**Crystals of space group P4/mmm that contain molybdenum, computed mean nearest-neighbour distance, density and density of states near the Fermi level**

For 12 crystals of space group P4/mmm that contain molybdenum, the mean nearest-neighbour distance, density and density of states near the Fermi level were calculated in VASP with LDA. The results are tabulated here.

<table>
<tr><th>crystal</th><th>mean nearest-neighbour distance (Å)</th><th>density (g/cm³)</th><th>DOS within 0.2 eV of the Fermi level (states/eV per atom)</th></tr>
<tr><td>Nb5WMo4</td><td>2.751</td><td>10.67</td><td>0.63</td></tr>
<tr><td>Rh2WMo</td><td>2.703</td><td>14.30</td><td>0.47</td></tr>
<tr><td>TiAl5CoMo</td><td>2.608</td><td>5.00</td><td>0.73</td></tr>
<tr><td>RuMo</td><td>2.706</td><td>11.59</td><td>1.04</td></tr>
<tr><td>TiMo3</td><td>2.686</td><td>9.30</td><td>0.66</td></tr>
<tr><td>TiAl6Mo</td><td>2.657</td><td>4.30</td><td>0.34</td></tr>
<tr><td>Li5MoAs2N</td><td>2.182</td><td>4.23</td><td>0.36</td></tr>
<tr><td>Cr5Mo3</td><td>2.512</td><td>9.10</td><td>0.69</td></tr>
<tr><td>AlCo6Mo</td><td>2.455</td><td>9.34</td><td>1.21</td></tr>
<tr><td>Ta5Mo3</td><td>2.737</td><td>15.16</td><td>0.80</td></tr>
<tr><td>Re5Mo3</td><td>2.673</td><td>17.14</td><td>0.88</td></tr>
<tr><td>WMoO6</td><td>1.888</td><td>5.77</td><td>0.09</td></tr>
</table>

The largest mean nearest-neighbour distance belongs to Nb5WMo4, at 2.751 Å. The smallest mean nearest-neighbour distance belongs to WMoO6, at 1.888 Å. A larger mean nearest-neighbour distance mostly goes with a higher density in this table. Nb5WMo4 has a larger mean nearest-neighbour distance than Re5Mo3 (2.751 Å against 2.673 Å). Its density is nevertheless lower: 10.67 g/cm³ against 17.14 g/cm³. TiAl6Mo (2.657 Å) and Re5Mo3 (2.673 Å) match in mean nearest-neighbour distance. Their density differs: 4.30 g/cm³ for TiAl6Mo, 17.14 g/cm³ for Re5Mo3.